# Calculated Fermi velocity and mean nearest-neighbour distance for crystals of space group P4mm

Calculations with PBEsol in GPAW gave the Fermi velocity and mean nearest-neighbour distance of the 9 crystals of space group P4mm listed here. The mean atomic mass was not a calculated result. It followed directly from the chemical formula.

```
crystal   mean atomic mass (u)  mean Fermi velocity (×10⁵ m/s)  mean nearest-neighbour distance (Å)
TaNbW2                     160                            7.21                                2.758
PtRhMo2                    122                            4.79                                2.684
GaTlTeSe                   120                            6.48                                3.048
PdPtGe2                    112                            9.63                                2.527
MgZrInRu                    83                            4.18                                2.801
AlGaNiRu                    64                            5.26                                2.537
ZnAlGe                      55                           10.15                                2.651
Ti2CoCu                     55                            2.07                                2.521
TiVMnFe                     52                            3.49                                2.477
```

The table showed a tendency for crystals of higher mean atomic mass to have a larger mean nearest-neighbour distance. Compared with GaTlTeSe, TaNbW2 had a higher mean atomic mass, 160 u against 120 u, but a smaller mean nearest-neighbour distance, 2.758 Å against 3.048 Å, contrary to the tendency. The tendency did not hold for PtRhMo2 and MgZrInRu either. Of the two, PtRhMo2 had the higher mean atomic mass (122 u, against 83 u for MgZrInRu), and yet the mean nearest-neighbour distance of PtRhMo2, 2.684 Å, was smaller than the 2.801 Å of MgZrInRu. The largest mean nearest-neighbour distance was calculated for GaTlTeSe, at 3.048 Å, and the smallest mean nearest-neighbour distance for TiVMnFe, at 2.477 Å.